## Point defects in crystals that contain titanium: maximum shift of a host atom and gap between filled and empty levels

Below are 16 point defects in crystals that contain titanium with their maximum shift of a host atom and gap between filled and empty levels. Each value was calculated in GPAW with PBEsol.

```
crystal        crystal structure                                               defect  max. shift of a host atom (Å)  gap between filled and empty levels (eV)
TiSe2                          –           Se-on-Ti antisite, sheet, cell of 36 atoms                           0.07                                     0.000
TiSn3S8                     R-3m  S vacancy (next to 2 Sn and 1 Ti), cell of 23 atoms                           0.50                                     0.032
ZrTiS4                    P2_1/m                     S interstitial, cell of 25 atoms                           0.37                                     0.416
Hf4Ti2SiGeO16              P-4m2            O vacancy (site 2 of 4), cell of 23 atoms                           0.16                                     0.905
TiNiGe                      Pnma                     H interstitial, cell of 25 atoms                           0.09                                     0.000
TiSiC2                    P6_3mc  C vacancy (next to 3 Si and 1 Ti), cell of 31 atoms                           0.21                                     0.000
HfTi2Se6                       –                  Ti vacancy, sheet, cell of 35 atoms                           0.09                                     0.000
TiZn                   CsCl type                  Zn-on-Ti antisite, cell of 32 atoms                           0.04                                     0.000
TiO2                    P4_2/mnm                         Ti vacancy, cell of 23 atoms                           0.55                                     0.022
RbKTiCl6                   F-43m                   K-on-Rb antisite, cell of 36 atoms                           0.03                                     2.063
TiPN3                       Amm2            N vacancy (next to 1 P), cell of 29 atoms                           0.34                                     0.000
TiRuTe              half-Heusler                  Ru-on-Te antisite, cell of 24 atoms                           0.10                                     0.034
TiSi3C4                      R3m                    Cu interstitial, cell of 33 atoms                           0.14                                     0.000
SrTiO3          cubic perovskite                     H interstitial, cell of 41 atoms                           0.18                                     0.323
Ti3Al                   P6_3/mmc                         Ti vacancy, cell of 23 atoms                           0.12                                     0.000
ZrTiO4                    Pmc2_1  O vacancy (next to 2 Ti and 1 Zr), cell of 23 atoms                           0.21                                     0.068
```

The Ti vacancy in TiO2 has the largest maximum shift of a host atom in the table, 0.55 Å. The K-on-Rb antisite in RbKTiCl6 has the smallest maximum shift of a host atom, 0.03 Å. In this table, the maximum shift of a host atom says little about the gap between filled and empty levels.